### Maximum atomic spin moment and substitution energy of arsenic-doped crystals

For 8 arsenic-doped crystals, the maximum atomic spin moment and substitution energy given below were calculated with PBE using Quantum ESPRESSO 7.5.

```json
[
  {"crystal": "Li2TaNbO6", "crystal structure": "R3", "defect": "As-doped, cell of 40 atoms", "max. spin moment of an atom (μB)": 0.272, "substitution energy (eV)": 6.3},
  {"crystal": "MgO", "crystal structure": "rock salt", "defect": "As-doped, cell of 54 atoms", "max. spin moment of an atom (μB)": 0.275, "substitution energy (eV)": 10.4},
  {"crystal": "Li2Se", "crystal structure": "antifluorite", "defect": "As-doped, cell of 48 atoms", "max. spin moment of an atom (μB)": 0.290, "substitution energy (eV)": 3.0},
  {"crystal": "CaS", "crystal structure": "zinc blende", "defect": "As-doped, cell of 32 atoms", "max. spin moment of an atom (μB)": 0.450, "substitution energy (eV)": 3.5},
  {"crystal": "La2SeO2", "crystal structure": "P-3m1", "defect": "As-doped, cell of 30 atoms", "max. spin moment of an atom (μB)": 0.462, "substitution energy (eV)": 2.8},
  {"crystal": "CsMn2P2", "crystal structure": "I4/mmm", "defect": "As-doped, cell of 25 atoms", "max. spin moment of an atom (μB)": 1.807, "substitution energy (eV)": 0.5},
  {"crystal": "CoMoGe", "crystal structure": "P-62m", "defect": "As-doped, cell of 27 atoms", "max. spin moment of an atom (μB)": 0.898, "substitution energy (eV)": -0.1},
  {"crystal": "La2O3", "crystal structure": "P-3m1", "defect": "As-doped, cell of 30 atoms", "max. spin moment of an atom (μB)": 0.485, "substitution energy (eV)": 5.7}
]
```

The largest maximum atomic spin moment, 1.807 μB, belongs to As-doped CsMn2P2, the smallest, 0.272 μB, to As-doped Li2TaNbO6. Maximum atomic spin moment and substitution energy tend to move in opposite directions, a larger maximum atomic spin moment mostly going with a lower substitution energy. As-doped La2O3 departs from this: its maximum atomic spin moment is larger than that of As-doped Li2Se (0.485 μB against 0.290 μB), yet its substitution energy is higher (5.7 eV against 3.0 eV). The maximum atomic spin moment averages 0.373 μB among the 4 crystals that contain oxygen and 0.861 μB among the rest.

The defects are neutral, and their energies refer to atoms exchanged with the pure elements.